Calculated data: band gaps of 10 crystals that contain lutetium. Method: PBE. Program: CP2K 2026.2. Geometries were not relaxed here. They were taken from a relaxation with r2SCAN. The mean atomic mass is not a calculated result. It follows from the formula.

| crystal | band gap (eV) | mean atomic mass (u) |
|---|---|---|
| LuYRu6C4 (P6/mmm) | 0.000 | 77 |
| LuPb2AsO6 (P4/mmm) | 0.000 | 76 |
| LuS2 (P4/nmm) | 0.000 | 80 |
| Lu8Te (P-62m) | 0.000 | 170 |
| Lu2C3 (I-43d) | 0.000 | 77 |
| LaLuSc2O6 (P-3m1) | 3.093 | 50 |
| LuAlO3 (P6_3/mmc) | 3.558 | 50 |
| La2Lu2Y2O9 (P3m1) | 3.647 | 63 |
| LuYO3 (P3m1) | 4.200 | 62 |
| LuAlO3 (R-3c) | 5.247 | 50 |

Crystals that contain oxygen number 6. On average their band gap is 3.291 eV. For the remaining crystals it is 0.000 eV. A higher mean atomic mass mostly goes with a smaller band gap in this table. An example that breaks the trend is La2Lu2Y2O9, whose mean atomic mass of 63 u is higher than the 50 u of LaLuSc2O6, but whose band gap of 3.647 eV is larger than the 3.093 eV of LaLuSc2O6. A further case runs against the trend. LuYO3 has a higher mean atomic mass than LuAlO3 (P6_3/mmc) (62 u and 50 u). Even so, the band gap of LuYO3 is larger than that of LuAlO3 (P6_3/mmc) (4.200 eV and 3.558 eV).